## Minimum direct gaps for crystals that contain tungsten: calculated values

Here we have 10 crystals that contain tungsten. Their minimum direct gaps were computed with LDA, using Elk. The crystal structures had been relaxed beforehand, using rev-vdW-DF2. The mean atomic mass simply comes from the formula and is not an output of the calculations.

```
crystal     structure  mean atomic mass (u)  minimum direct gap (eV)
WO2          P6_3/mmc                    72                    1.481
WS2          P6_3/mmc                    83                    1.777
WMoSe2S2         P3m1                    84                    1.414
WSeS              R3m                    98                    1.727
WMoSe4          P-6m2                    99                    1.291
W2Mo2TeSe7       P3m1                   103                    0.898
WSe2         P6_3/mmc                   114                    1.506
W2TeSe3          P3m1                   122                    1.124
W3MoTe4Se4       P3m1                   123                    0.652
WTe2         P6_3/mmc                   146                    0.997
```

At one end of the minimum direct gap range we find WS2 with 1.777 eV, and at the other end W3MoTe4Se4 with 0.652 eV. On the whole, a crystal with a larger minimum direct gap usually has a lower mean atomic mass. The tendency does not hold for WSeS and WO2. The minimum direct gap is 1.727 eV for WSeS and 1.481 eV for WO2, while the mean atomic mass is 98 u and 72 u respectively, so the mean atomic mass of WSeS is higher. Look at WO2 1.481 eV, WS2 1.777 eV, WSe2 1.506 eV, WTe2 0.997 eV: a single element moves down its group, yet the minimum direct gap follows no steady trend.